Distance to the site's neighbours and substitution energy computed for point defects in crystals that contain hafnium

Values of distance to the site's neighbours and substitution energy for 12 point defects in crystals that contain hafnium follow. They were calculated with PBEsol in the unnamed plane-wave code.

| crystal | crystal structure | defect | mean distance to neighbours (Å) | substitution energy (eV) |
|---|---|---|---|---|
| Hf5Si3 | P6_3/mcm | Sn-doped, cell of 48 atoms | 2.9406 | 1.24 |
| ZrHfSn | P-62m | Ti-doped, cell of 27 atoms | 2.7540 | -0.05 |
| HfCo2Sn | Heusler | Pd-doped, cell of 32 atoms | 2.7279 | -0.14 |
| ZrHfTi2Si8 | Cm | Nb-doped, cell of 24 atoms | 2.6879 | 0.51 |
| HfTiSi2 | Pmn2_1 | Ge-doped, cell of 32 atoms | 2.6481 | 0.37 |
| HfP | P6_3/mmc | Se-doped, cell of 32 atoms | 2.6366 | 0.96 |
| ZrHf2NbN4 | Cmmm | F-doped, cell of 32 atoms | 2.4142 | 0.93 |
| Hf3N4 | I-43d | Sb-doped, cell of 28 atoms | 2.3743 | 7.11 |
| ZrHfC2 | R-3m | B-doped, cell of 28 atoms | 2.3672 | 1.10 |
| Zr2HfTi2N5 | Cm | B-doped, cell of 30 atoms | 2.2547 | 2.84 |
| Zr2HfTi2NbN6 | Amm2 | Sn-doped, cell of 24 atoms | 2.1816 | 6.33 |
| HfO2 | P2_1/c | Mo-doped, cell of 24 atoms | 2.0993 | 5.85 |

- Of all entries, Sb-doped Hf3N4 has the highest substitution energy and Pd-doped HfCo2Sn the lowest substitution energy, at 7.11 eV and -0.14 eV.
- A larger distance to the site's neighbours tends to go with a lower substitution energy, with some exceptions.
- The trend does not hold for Sn-doped Hf5Si3 and Ge-doped HfTiSi2. Sn-doped Hf5Si3 has the larger distance to the site's neighbours, 2.9406 Å against 2.6481 Å, but its substitution energy is higher, 1.24 eV against 0.37 eV.
- For the 4 crystals that contain nitrogen, the substitution energy averages 4.30 eV. The remaining crystals average 1.23 eV.
- With distance to the site's neighbours values of 2.3743 Å and 2.3672 Å, Sb-doped Hf3N4 and B-doped ZrHfC2 are close, yet their substitution energy differs clearly: 7.11 eV against 1.10 eV.

All defects are neutral. Their energies are for atoms exchanged with the pure elements.